# Computed lattice parameter a and density of crystals of the CdI2 type that contain selenium

Listed below are 11 crystals of the CdI2 type that contain selenium. For each, the lattice parameter a and density were calculated with PBE+D3(BJ), using GPAW.

```
crystal,a (Å),density (g/cm³)
TaSe2,3.4395,8.94
ZnSe2,3.7809,6.34
HfSe2,3.7157,7.70
SiSe2,3.4732,4.93
GeSe2,3.6003,5.77
RuSe2,3.5326,7.65
TiSe2,3.4809,5.57
PtSe2,3.7715,9.90
SnSe2,3.8350,6.01
RhSe2,3.6341,7.65
VSe2,3.3003,6.15
```

The density varies without a clear pattern when the crystals are compared by lattice parameter a. PtSe2 has the highest density, with 9.90 g/cm³. SiSe2 has the lowest, with 4.93 g/cm³. In the series SiSe2 4.93 g/cm³, GeSe2 5.77 g/cm³, SnSe2 6.01 g/cm³, only one element changes, moving down its group. The density increases every time. The lattice parameter a is almost equal for ZnSe2 (3.7809 Å) and PtSe2 (3.7715 Å). The density is 6.34 g/cm³ for ZnSe2 and 9.90 g/cm³ for PtSe2.